## Log entry: Debye temperature and Poisson's ratio of crystals that contain titanium

This entry collects Debye temperature and Poisson's ratio of 12 crystals that contain titanium. We calculated everything with PET-OMAD-S, using UPET. For the mean atomic mass, the formula is all we need, so it isn't a result of the calculations.

| crystal | structure | mean atomic mass (u) | elastic Debye temperature (K) | Poisson's ratio |
|---|---|---|---|---|
| HfTiN2 | P4/mmm | 63.59 | 599.6 | 0.26 |
| TiPtSi2 | Pmn2_1 | 74.78 | 345.7 | 0.34 |
| TiNb | CsCl type | 70.39 | 71.6 | 0.49 |
| TiTaCN | P4/mmm | 63.71 | 604.0 | 0.26 |
| ZrTiSi2 | Pmmm | 48.82 | 410.7 | 0.33 |
| TiVSi2 | Cmmm | 38.74 | 490.9 | 0.33 |
| ZrTi2VSi4 | Pmmm | 43.78 | 435.2 | 0.33 |
| Ti2NbRu3 | Cmmm | 81.97 | 413.4 | 0.33 |
| HfTiTa2Si8 | Pm | 67.74 | 445.9 | 0.26 |
| Ti2VCN2 | P3m1 | 31.12 | 858.5 | 0.25 |
| TiW6 | Fmmm | 164.42 | 314.4 | 0.33 |
| TiPtSiGe | P2_1 | 85.92 | 302.9 | 0.36 |

The Debye temperature runs from 71.6 K for TiNb up to 858.5 K for Ti2VCN2. In most cases the crystal with the higher Debye temperature has the lower Poisson's ratio. TiPtSi2 and TiW6 don't fit this. The Debye temperature of TiPtSi2 is higher (345.7 K vs. 314.4 K), but its Poisson's ratio of 0.34 is higher than the 0.33 of TiW6. Among the crystals, 3 contain nitrogen. Their mean Debye temperature is 687.4 K, against 359.0 K for the remaining ones.